Calculations with PBE+D3(BJ) in VASP supplied the mean nearest-neighbour distances shown for the 13 crystals of four elements in this table. No calculation lies behind the mean atomic mass, which is determined by the composition given in the formula.

```
crystal             mean nearest-neighbour distance (Å)  mean atomic mass (u)
Ti2AsPCl2 (Pm)                                     2.45                  45.4
Ti2NbReS8 (P3m1)                                   2.42                  52.6
In2B4Sb3P3 (Amm2)                                  2.11                  60.9
GaAgSeO (R3m)                                      2.40                  68.1
WMo2Se3S3 (Cm)                                     2.44                  78.8
W2MoSe3S3 (Cm)                                     2.45                  88.5
Mo3Te2Se3S (Cm)                                    2.52                  90.2
NbW3Se5S3 (Cm)                                     2.47                  94.6
In6TeSe4S (Cm)                                     2.69                  97.0
HfPtSe2S2 (P3m1)                                   2.53                  99.3
HfTaSe3S (P3m1)                                    2.59                 104.7
GaBi2SbTe6 (Cm)                                    2.93                 137.5
LiInBi8Te14 (P2/m)                                 3.04                 149.2
```

- As a rule, though with exceptions, a crystal whose mean nearest-neighbour distance is larger also has a higher mean atomic mass.
- Among the crystals that break the pattern are Ti2AsPCl2 and GaAgSeO, where a larger mean nearest-neighbour distance for Ti2AsPCl2 (2.45 Å against 2.40 Å) goes with a lower mean atomic mass (45.4 u against 68.1 u).
- At 3.04 Å, the mean nearest-neighbour distance of LiInBi8Te14 is the largest listed, whereas that of In2B4Sb3P3, at 2.11 Å, is the smallest.
- A near match in mean nearest-neighbour distance (2.45 Å for Ti2AsPCl2, 2.47 Å for NbW3Se5S3) does not carry over to the mean atomic mass, which is 45.4 u for Ti2AsPCl2 and 94.6 u for NbW3Se5S3.